Using VASP with r2SCAN, I obtained density and formation energy for 15 crystals of space group R-3m. These are listed in the table.

```
crystal    density (g/cm³)  formation energy (eV/atom)
MgCdO2               6.248                       −2.09
Hf4NbN5             12.833                       −1.84
Nb2VB6               6.315                       −0.73
NaTaP2               5.750                       −0.63
TiGeN2               5.634                       −0.56
TaMoCN              11.674                       −0.51
Cs4Au7Sn2            8.665                       −0.43
InBiSe2              6.962                       −0.43
SrSi2                3.293                       −0.40
Rb4Au7Sn2            8.202                       −0.40
NbAgN2               7.544                       −0.37
MnB2                 5.643                       −0.17
Mo4Se3               8.305                        0.10
Cu2AgSn              9.286                        0.14
GeSnN2               7.027                        0.57
```

Of all the crystals, GeSnN2 has the highest formation energy, at 0.57 eV/atom, and MgCdO2 has the lowest, at −2.09 eV/atom. No clear connection between the density and the formation energy shows up in these results. I obtain almost equal densities for MgCdO2 and Nb2VB6, 6.248 g/cm³ and 6.315 g/cm³, yet a formation energy of −2.09 eV/atom for MgCdO2 and −0.73 eV/atom for Nb2VB6. For the 4 crystals that contain tin, the formation energy averages −0.03 eV/atom. For all other crystals in the table it averages −0.69 eV/atom.